# Young's modulus, bulk modulus, formation energy and Poisson's ratio across crystals that contain antimony

I ran MACE-MPA-0+D3(BJ) calculations in MACE for 12 crystals that contain antimony. The table gives their Young's modulus, bulk modulus, formation energy and Poisson's ratio.

```
crystal	Young's modulus (GPa)	bulk modulus (GPa)	formation energy (eV/atom)	Poisson's ratio
TlSbO2 (P4mm)	31.0	22.4	-1.20	0.2692
Sb8SeS11 (Pm)	38.3	29.5	-0.38	0.2836
Sb2Se2S (Pnma)	32.3	25.7	-0.31	0.2900
Bi4Sb4Te5SeS6 (Pm)	44.2	35.5	-0.33	0.2921
Sb2Te2Se (R3m)	46.9	37.9	-0.19	0.2936
AlGa5Sb2As4 (P1)	78.6	64.0	-0.24	0.2952
TaNb3Sb4 (Pmm2)	194.9	168.1	-0.13	0.3068
BiSbTe2 (P3m1)	45.5	40.2	-0.16	0.3113
AlGaIn2Sb3As (Pmm2)	56.4	52.5	-0.11	0.3209
Sb2Te2S (R3m)	50.6	47.2	-0.19	0.3212
Bi5Sb3Se12 (Pm)	36.4	34.2	-0.38	0.3230
Al3In3Sb2As2P2 (Cm)	70.1	66.8	-0.23	0.3250
```

AlGaIn2Sb3As comes out with the highest formation energy, -0.11 eV/atom. At the other end is TlSbO2, with -1.20 eV/atom. Crystals with a higher formation energy mostly have a higher bulk modulus as well. It is a tendency, not a strict rule. BiSbTe2 and AlGa5Sb2As4 go against this. BiSbTe2 has the higher formation energy, -0.16 eV/atom against -0.24 eV/atom. Yet its bulk modulus is lower, 40.2 GPa against 64.0 GPa.